Films that contain cobalt: net spin moment per atom, work function and surface energy

The net spin moment per atom, work function and surface energy below are computed values. We got them with PBE in Quantum ESPRESSO, for 10 films that contain cobalt.

| crystal | crystal structure | film | net moment per atom (μB) | work function (eV) | surface energy (J/m²) |
|---|---|---|---|---|---|
| LaCoSi(100) | P4/nmm | 6.1 Å | 0.000 | 2.91 | 1.18 |
| Fe2Co2Ni(001) | C2/m | 16.4 Å | 1.894 | 4.12 | 2.54 |
| CoAg(11-20) | WC type | 6.8 Å | 0.889 | 4.29 | 0.98 |
| AlCo2Cu2(001) | I4/mmm | 21.9 Å | 0.306 | 4.46 | 1.54 |
| CoRh(11-20) | WC type | 4.0 Å | 1.472 | 4.48 | 2.30 |
| CoCu3Ag(010) | Imm2 | 3.7 Å | 0.382 | 4.56 | 1.40 |
| MnCoGe(11-20) | P6_3/mmc | 8.2 Å | 1.282 | 4.63 | 1.59 |
| MnCoPd2(110) | Pmmm | 8.9 Å | 1.646 | 4.72 | 1.46 |
| MnCo3(110) | Pmmm | 6.1 Å | 2.124 | 4.77 | 2.03 |
| FeCo(010) | Cmme | 8.1 Å | 2.255 | 4.89 | 2.29 |

Which crystal has the largest net spin moment per atom? That's FeCo(010), at 2.255 μB. The smallest belongs to LaCoSi(100), at 0.000 μB. Now compare the net spin moment per atom with the surface energy. A larger net spin moment per atom mostly comes with a higher surface energy. But look at CoAg(11-20) and AlCo2Cu2(001). CoAg(11-20) has the larger net spin moment per atom, 0.889 μB against 0.306 μB. Yet its surface energy is lower: 0.98 J/m² against 1.54 J/m².